**Formation energy, minimum optical phonon frequency and maximum zone-centre phonon frequency without LO shift of crystals that contain iodine from calculation**

The table below collects the calculated formation energy, minimum optical phonon frequency and maximum zone-centre phonon frequency without LO shift of 13 crystals that contain iodine, obtained with PBEsol in VASP.

```
crystal    structure  formation energy (eV/atom)  min. optical phonon at Γ (cm⁻¹)  max. phonon at Γ, no LO shift (cm⁻¹)
Cs2GeSnI6       P4/m                     -1.0667                           -99.65                                 124.5
RbNaPtI6       F-43m                     -0.8707                           -68.72                                 187.4
K3LaI6         Fm-3m                     -1.5542                           -50.52                                 153.4
RbIBr2        P4/mmm                     -0.9444                           -31.00                                 223.5
K2Na2I2O      I4/mmm                     -1.3451                            13.41                                 384.8
CsRbGeI6       F-43m                     -0.9827                            19.01                                 159.8
InI             Cmcm                     -0.5864                            22.73                                  88.4
Ag2PbAsI        P3m1                     -0.1133                            29.57                                 193.2
Cu4I3Cl           Cm                     -0.2922                            30.44                                 207.0
RbSr2AsI2      P-6m2                     -1.4592                            42.29                                 169.2
KNaI2           R-3m                     -1.5100                            51.61                                 153.9
Ca2SbI          R-3m                     -1.3403                            52.13                                 204.9
Ba2PI           R-3m                     -1.5384                            57.71                                 206.0
```

Between K3LaI6 and Ag2PbAsI lies the full spread in formation energy, from -1.5542 eV/atom to -0.1133 eV/atom. Here the formation energy and the minimum optical phonon frequency appear to vary independently of each other. K3LaI6 and Ba2PI have nearly the same formation energy (-1.5542 eV/atom and -1.5384 eV/atom) but clearly different minimum optical phonon frequencies (-50.52 cm⁻¹ and 57.71 cm⁻¹).

A negative phonon frequency in the table should be read as an imaginary one. It follows that a structure showing such a frequency is not stable in its present form.